We now look at 15 crystals that contain selenium. Their maximum atomic spin moments, as given below, come from PBEsol calculations carried out in Quantum ESPRESSO. The mean atomic mass is simply worked out from the formula, so it is not a result of the calculations.

| crystal | structure | max. spin moment of an atom (μB) | mean atomic mass (u) |
|---|---|---|---|
| Ba2CoCu2Se2O2 | I4/mmm | 1.9 | 72 |
| MnCdSe2 | C2/m | 4.1 | 81 |
| RuPbSeO3 | Amm2 | 0.5 | 73 |
| MgMn3Se4 | P-4m2 | 3.9 | 63 |
| V2Se5 | Pmmn | 0.6 | 71 |
| Ba2CoSe2Cl2O6 | Pnnm | 2.5 | 51 |
| Mg2MnSe3 | Immm | 4.2 | 57 |
| MnCdTeSe | Cm | 4.2 | 93 |
| NbVSe2O2 | Cmmm | 1.0 | 56 |
| Fe4TeSe3 | Pmm2 | 2.0 | 73 |
| HfVSe4 | Pc | 1.2 | 91 |
| VSbTe2Se2 | P2/m | 1.0 | 98 |
| Ni3SeO6 | R3 | 1.4 | 35 |
| Mn2SeO | P-4m2 | 3.3 | 51 |
| Co3Se4 | C2/m | 0.1 | 70 |

Averaged over the 5 crystals that contain manganese, the maximum atomic spin moment is 3.9 μB, compared with 1.2 μB for the remaining crystals. We find no clear connection between the maximum atomic spin moment and the mean atomic mass in these crystals.